Fermi velocity and density of states near the Fermi level of 16 crystals of two elements, from r2SCAN+D3(BJ) calculations in the unnamed code.

| crystal | structure | mean Fermi velocity (×10⁵ m/s) | DOS within 0.2 eV of the Fermi level (states/eV per atom) |
|---|---|---|---|
| MoN | WC type | 6.51 | 0.526 |
| NbW | Cmmm | 7.41 | 0.632 |
| ScC2 | P6/mmm | 6.84 | 0.322 |
| LiAg | CsCl type | 10.76 | 0.278 |
| YBr | P-3m1 | 2.02 | 1.379 |
| NbC2 | P6/mmm | 8.49 | 0.433 |
| SiTe2 | CdI2 type | 5.15 | 0.397 |
| NbSe2 | R3m | 2.35 | 0.917 |
| NbS2 | R3m | 2.18 | 0.924 |
| NbMo | Cmmm | 7.92 | 0.590 |
| Cu3Sn | Fm-3m | 13.07 | 0.198 |
| NbTe2 | R3m | 2.61 | 0.930 |
| NiSe2 | CdI2 type | 4.90 | 0.436 |
| TaSe2 | R3m | 2.74 | 0.764 |
| YCl | P-3m1 | 2.04 | 1.360 |
| Sr2N | R-3m | 5.13 | 0.289 |

On the whole, the higher the density of states near the Fermi level, the lower the Fermi velocity. NbMo and Sr2N go against this. NbMo has the higher density of states near the Fermi level (0.590 states/eV per atom against 0.289 states/eV per atom) but a higher Fermi velocity (7.92 ×10⁵ m/s against 5.13 ×10⁵ m/s). Likewise, NbW has a higher density of states near the Fermi level than SiTe2 (0.632 states/eV per atom against 0.397 states/eV per atom) but a higher Fermi velocity (7.41 ×10⁵ m/s against 5.15 ×10⁵ m/s). Of all entries, YBr has the highest density of states near the Fermi level and Cu3Sn the lowest density of states near the Fermi level, with 1.379 states/eV per atom and 0.198 states/eV per atom.